Here is what I got for 17 crystals that contain sulfur. The table lists their Debye temperature, density, shear modulus and minimum direct gap, all calculated with PBEsol in VASP 6.6.1.

```
crystal	structure	elastic Debye temperature (K)	density (g/cm³)	shear modulus (GPa)	minimum direct gap (eV)
Zn2HgSe2S	Imm2	227.75	6.2	23.5	0.4
Zn3PbSe2S2	Cmm2	186.12	5.6	14.0	1.5
Mg3PbSe2S2	Cmmm	329.44	4.9	37.3	2.0
Zn3TeS2	I-4m2	290.31	4.9	29.2	1.1
NbCu3S4	I-42m	239.64	4.7	16.4	0.5
ScInAg2S4	P2/m	180.65	4.6	10.6	1.3
ZnCu2SiS4	I-4	387.12	4.1	37.5	1.6
BaS2	C2/c	203.89	3.9	13.6	1.5
Al2CuAgS4	I-4	336.93	3.8	27.7	1.6
ZrS2	Fd-3m	317.60	3.8	28.2	0.3
Mg3ZnTeSe2S	Amm2	242.50	3.7	16.8	0.8
AlGaCdS4	I-4	296.01	3.6	22.8	2.4
ScCuS2	I-42d	223.17	3.5	11.4	1.3
Rb4SnS4	P-43m	161.81	3.3	8.0	2.0
CaMoS4	I4_1/a	234.27	3.2	12.5	0.5
Mg4TeS3	Cm	272.61	2.7	15.1	1.9
LiSiBS4	I-4	417.61	2.3	25.0	2.9
```

- ZnCu2SiS4 has the highest shear modulus in the table at 37.5 GPa, and Rb4SnS4 has the lowest shear modulus at 8.0 GPa.
- The Debye temperature and the shear modulus follow each other fairly well: a higher Debye temperature mostly means a higher shear modulus, with some exceptions.
- One case that doesn't fit is Mg4TeS3 compared with Zn2HgSe2S. The Debye temperature of Mg4TeS3 is 272.61 K and that of Zn2HgSe2S is 227.75 K, but the shear modulus of Mg4TeS3 (15.1 GPa) is lower than the 23.5 GPa of Zn2HgSe2S.

I should add that a calculation like this does not show whether all of these crystals can be made, and some exist only on paper.